**Crystals that contain zinc and their density and volume per atom**

Here we compare 19 crystals that contain zinc. For each, the table gives the density and volume per atom. These were calculated with MACE-MPA-0+D3(BJ), using MACE 0.3.16.

| crystal | structure | density (g/cm³) | volume per atom (Å³) |
|---|---|---|---|
| Mg3Zn5O8 | P3m1 | 4.55 | 12.03 |
| ZnSnO2 | Pm | 6.20 | 14.47 |
| MgZnHgTe3 | Cm | 5.77 | 32.28 |
| ZnSnO3 | P2/c | 6.78 | 11.37 |
| ZnPbSeS | P3m1 | 6.31 | 25.22 |
| Zn6Te2SeS3 | P3m1 | 4.98 | 22.84 |
| ZnCdTe2 | P3m1 | 5.65 | 31.80 |
| NaZnCO3F | P-6m2 | 3.38 | 11.75 |
| Mg2ZnCdS4 | C2/m | 4.22 | 17.46 |
| Mg3ZnSi4P8 | P1 | 2.57 | 20.14 |
| Ba2ZnB2O6 | R-3m | 5.36 | 12.88 |
| MgZnO2 | P-3m1 | 5.23 | 9.66 |
| Zn2Al3GaO8 | Cm | 4.80 | 10.11 |
| V2Zn2O7 | C2/m | 4.17 | 12.47 |
| ZnAlInO4 | R3m | 5.63 | 11.42 |
| ZnGaTlO4 | R3m | 7.61 | 12.57 |
| Mg2Zn3HgO6 | C2 | 5.83 | 12.84 |
| Mg3Zn3Se4O2 | R32 | 4.46 | 19.13 |
| ZnCdTe2 | Cm | 5.66 | 31.77 |

The density does not follow the volume per atom in any clear way. Neither rises nor falls with the other. Density equals mean atomic mass over volume per atom. The units matter here. With u over Å³, we multiply by 1.6605 to obtain g/cm³. Compare V2Zn2O7 with ZnGaTlO4. The volume per atom is almost equal, 12.47 Å³ against 12.57 Å³. The density, however, is 4.17 g/cm³ against 7.61 g/cm³.

The calculations treat all these crystals alike. They do not reveal whether each can be made. Some exist only on paper.